**Density and mean nearest-neighbour distance across crystals of space group R-3m**

Here are 9 crystals of space group R-3m with their density and mean nearest-neighbour distance. These values come from RPBE calculations run in VASP 6.6.1. The mean atomic mass isn't a calculated result. It follows directly from the chemical formula.

```
crystal   density (g/cm³)  mean atomic mass (u)  mean nearest-neighbour distance (Å)
Si2B13                2.4                  13.1                               1.8023
Li3Al2                1.5                  15.0                               2.7529
MgO2                  2.9                  18.8                               1.7120
ScGaN2                5.4                  35.7                               2.2053
NaYS2                 3.1                  44.0                               2.8297
KYS2                  2.9                  48.0                               2.9161
RbYS2                 3.4                  59.6                               2.9551
TaMoC2               11.4                  75.2                               2.2210
Pb7Se3S4              7.3                 129.7                               3.0749
```

As a rough rule, crystals with a higher mean atomic mass here also tend to have a larger mean nearest-neighbour distance, though not in every case. For ScGaN2 and Li3Al2, the mean atomic mass is 35.7 u and 15.0 u, and the mean nearest-neighbour distance is 2.2053 Å and 2.7529 Å. Here the crystal with the higher mean atomic mass has the smaller mean nearest-neighbour distance, against the tendency. A clean example is NaYS2 2.8297 Å, KYS2 2.9161 Å, RbYS2 2.9551 Å: one element runs down its group and the mean nearest-neighbour distance increases steadily. If you sort by mean nearest-neighbour distance, Pb7Se3S4 comes out on top with 3.0749 Å and MgO2 at the bottom with 1.7120 Å. Volumes calculated with RPBE are usually slightly too large, and the densities slightly too low.